Calculated mean nearest-neighbour distance, formation energy and density for crystals that contain tantalum

We calculate the mean nearest-neighbour distance, formation energy and density of 19 crystals that contain tantalum with r2SCAN, running VASP 6.6.1, and collect the results in this table. The calculations do not produce the mean atomic mass. We compute it from the formula. Some of these crystals exist only on paper, and the calculations do not show whether all of them can be made.

```
crystal,mean nearest-neighbour distance (Å),formation energy (eV/atom),mean atomic mass (u),density (g/cm³)
TaO (rock salt),2.24,-0.98,98,14.6
Ta7Ni6 (R-3m),2.56,-0.25,125,14.5
ZrTa4N5 (P-6m2),2.23,-1.38,89,13.3
Ta2VC3 (P-3m1),2.17,-0.65,75,11.9
Ta2Nb2CN3 (Cm),2.16,-1.04,75,11.5
TaNb2N3 (I4/mmm),2.16,-1.11,68,10.5
TaWMoP3 (Cm),2.46,-0.69,92,10.3
ZrTaNbN3 (Imm2),2.20,-1.39,68,10.1
TaPb2BiO6 (P4/mmm),2.22,-1.66,90,9.8
TiTaW2Si4 (Pmm2),2.56,-0.18,89,9.7
Ta2Al3Co (R-3m),2.59,-0.43,84,9.6
Ta2Nb3P5 (C2/m),2.47,-0.63,80,8.1
YTaO4 (Cmmm),2.03,-3.45,56,7.0
CaTa2O6 (P-31m),2.04,-3.27,55,6.9
Sc2TaNbO8 (I-4),1.94,-3.42,41,6.2
TaVO5 (P2_1/m),1.80,-2.77,45,5.7
TaNbO5 (I4mm),1.91,-2.86,51,4.5
Na2TaBr6 (Fm-3m),2.80,-1.35,78,4.3
TaVS5 (Cmmm),2.25,-0.49,56,2.9
```

TiTaW2Si4 has the highest formation energy in the table, at -0.18 eV/atom, and YTaO4 has the lowest, at -3.45 eV/atom. A higher formation energy generally goes with a larger mean nearest-neighbour distance in this table. TaVS5 and Na2TaBr6 run against this tendency: TaVS5 has the higher formation energy (-0.49 eV/atom against -1.35 eV/atom), yet its mean nearest-neighbour distance is smaller (2.25 Å against 2.80 Å).